**Computed formation energy, minimum direct gap, effective electron mass and mean nearest-neighbour distance for crystals of space group Pmn2_1**

For 8 crystals of space group Pmn2_1, we calculated the formation energy, minimum direct gap, effective electron mass and mean nearest-neighbour distance with PBEsol, using VASP, and the results are collected in the table below.

| crystal | formation energy (eV/atom) | minimum direct gap (eV) | electron mass (mₑ) | mean nearest-neighbour distance (Å) |
|---|---|---|---|---|
| OsSnSe | −0.114 | 0.87 | 0.67 | 2.4982 |
| Zn3WN4 | −0.343 | 2.75 | 0.78 | 1.9286 |
| Cu2HgSiS4 | −0.440 | 0.52 | 0.15 | 2.2275 |
| BaCaH4 | −0.528 | 2.90 | 1.13 | 2.3835 |
| Ba2CdHgS4 | −1.269 | 1.38 | 0.27 | 2.6452 |
| ScBN2 | −1.336 | 0.72 | 0.71 | 1.6511 |
| CsRbPb2Cl6 | −1.536 | 3.35 | 0.80 | 2.9299 |
| TiGeO4 | −2.467 | 1.61 | 0.64 | 1.9040 |

In general, the effective electron mass is larger where the minimum direct gap is larger, although the trend is not strict. Compare Ba2CdHgS4 with ScBN2. The minimum direct gap is larger for Ba2CdHgS4 (1.38 eV against 0.72 eV), but the effective electron mass of Ba2CdHgS4 is smaller (0.27 mₑ against 0.71 mₑ). Of all the entries, CsRbPb2Cl6 reaches the largest minimum direct gap, 3.35 eV, whereas Cu2HgSiS4 shows the smallest, 0.52 eV.